For 10 crystals of space group Amm2, the table reports the band gaps, computed at the PW91 level in VASP. All calculations start from structures previously relaxed with PBEsol. The mean atomic mass is not a calculated result. It follows directly from the chemical formula. Measured band gaps are usually larger than those obtained with PW91.

| crystal | band gap (eV) | mean atomic mass (u) |
|---|---|---|
| K2TiMoO6 | 0.555 | 31.8 |
| Sr2ZrTiO6 | 2.841 | 41.0 |
| TiTaSi4 | 0.000 | 56.9 |
| Hf3TiO8 | 2.772 | 59.3 |
| NaTaS3 | 0.000 | 60.0 |
| ZrHf3O8 | 4.432 | 62.9 |
| SrHf2PbO6 | 3.477 | 74.8 |
| SrHf2PbS6 | 1.009 | 84.4 |
| Cu2AgSn | 0.000 | 88.4 |
| SrHf2PbSe6 | 0.501 | 112.6 |

Moving down the group gives a band gap that decreases without exception: SrHf2PbO6 3.477 eV, SrHf2PbS6 1.009 eV, SrHf2PbSe6 0.501 eV. No systematic connection between the band gap and the mean atomic mass is apparent in these data. Averaged over the 5 crystals that contain oxygen, the band gap is 2.815 eV, while the remaining crystals average 0.302 eV.